Listed in the table are the band gaps of 8 crystals that contain lead, computed with WC using the GPAW 26.7.0 code. Keep in mind that a different method, r2SCAN, was used to relax the crystal structures before these calculations were done. Do not mistake the mean atomic mass for a computed property, because it comes straight from the formula of each crystal.

```
crystal              mean atomic mass (u)  band gap (eV)
ZrSnPb2O6 (Pmm2)                     72.0           2.60
HfTiPb2O6 (I4mm)                     73.7           2.22
PbTeO3 (P2_1/m)                      76.6           2.46
MgCdPb2O4 (P4mm)                     76.9           1.01
ZnSiPbSe4 (I-4)                      88.1           1.01
Ge11Pb5 (P3m1)                      114.7           0.00
ZnPb2TeSe2 (I4/mmm)                 127.6           0.00
PtPb2 (P31m)                        203.2           0.00
```

If you sort the table by mean atomic mass, you will find that a higher mean atomic mass generally means a smaller band gap. One exception is worth pointing out: PbTeO3 has a higher mean atomic mass than HfTiPb2O6 (76.6 u against 73.7 u), but its band gap is larger, 2.46 eV compared with 2.22 eV. Averaged over the 4 crystals that contain oxygen, the band gap is 2.07 eV. For the remaining crystals the average is 0.25 eV. Compare PbTeO3 and MgCdPb2O4. Their mean atomic mass is very similar, 76.6 u against 76.9 u, while the band gap is 2.46 eV for PbTeO3 and 1.01 eV for MgCdPb2O4.